All values below are calculated results, not measurements: change in volume per atom, substitution energy and distance to the site's neighbours of 11 magnesium-doped crystals, obtained with PBEsol using VASP 6.6.1.

| crystal | crystal structure | defect | change in volume (%) | substitution energy (eV) | mean distance to neighbours (Å) |
|---|---|---|---|---|---|
| YSc2N3 | Pmmm | Mg-doped, cell of 24 atoms | −2.4 | 2.9 | 2.297 |
| Al4C3 | R-3m | Mg-doped, cell of 28 atoms | 1.5 | 2.4 | 2.116 |
| Al2GaInN4 | Pm | Mg-doped, cell of 32 atoms | 0.7 | 1.2 | 2.042 |
| Al3Ga3PN5 | P3m1 | Mg-doped, cell of 36 atoms | 0.7 | 0.6 | 2.094 |
| AlIn4Sb4As | R3m | Mg-doped, cell of 30 atoms | −0.5 | 0.1 | 2.766 |
| AlGa2In3Sb6 | P3m1 | Mg-doped, cell of 36 atoms | −0.4 | 0.0 | 2.752 |
| NaNO3 | R-3c | Mg-doped, cell of 40 atoms | −3.6 | −0.1 | 2.111 |
| Ga2InN3 | Cmc2_1 | Mg-doped, cell of 24 atoms | −1.6 | −0.3 | 2.084 |
| Ag | hcp | Mg-doped, cell of 36 atoms | 0.1 | −0.8 | 2.868 |
| Cu2ZnSnS4 | I-4 | Mg-doped, cell of 32 atoms | 1.0 | −1.1 | 2.427 |
| Na2LiSbO4 | P-6m2 | Mg-doped, −1% biaxial strain in the (0001) plane, cell of 32 atoms | 1.3 | −2.1 | 1.983 |

Change in volume per atom ranges from −3.6 % for Mg-doped NaNO3 to 1.5 % for Mg-doped Al4C3. In this set, distance to the site's neighbours does not follow change in volume per atom in any clear way. 5 of the crystals contain nitrogen. Their mean change in volume per atom is −1.2 %, compared with 0.5 % for the rest. All defects are neutral. Energies refer to atoms exchanged with the pure elements.